For 10 crystals that contain palladium we calculated the formation energy, volume per atom and density with PET-OMat-S, using UPET. The results are collected in the table below.

| crystal | structure | formation energy (eV/atom) | volume per atom (Å³) | density (g/cm³) |
|---|---|---|---|---|
| Hf2PdPtSiGe | Pmm2 | −0.855 | 19.08 | 11.01 |
| ZrPdSi2 | Pmc2_1 | −0.565 | 16.48 | 6.39 |
| PdPtSiGe | P2_1/m | −0.547 | 16.02 | 10.42 |
| Pd4Ge2SnPb | P2_1 | −0.415 | 18.75 | 9.93 |
| Co2PdSi6 | P-3m1 | −0.379 | 13.85 | 5.23 |
| Sr2ZnPdSi6 | Cm | −0.345 | 19.23 | 4.45 |
| CoPd3Te2Se2 | P3m1 | −0.246 | 19.42 | 8.46 |
| Au3Pd2 | C2/m | −0.100 | 16.82 | 15.87 |
| CuPdSi4 | R-3m | −0.017 | 15.64 | 5.00 |
| CoNiPd2 | P3m1 | 0.053 | 13.29 | 10.32 |

The highest density in the table belongs to Au3Pd2, and the lowest density belongs to Sr2ZnPdSi6. There is no clear connection here between formation energy and density. Averaged over the 6 crystals that contain silicon, the density is 7.08 g/cm³, compared with 11.14 g/cm³ for the remaining crystals.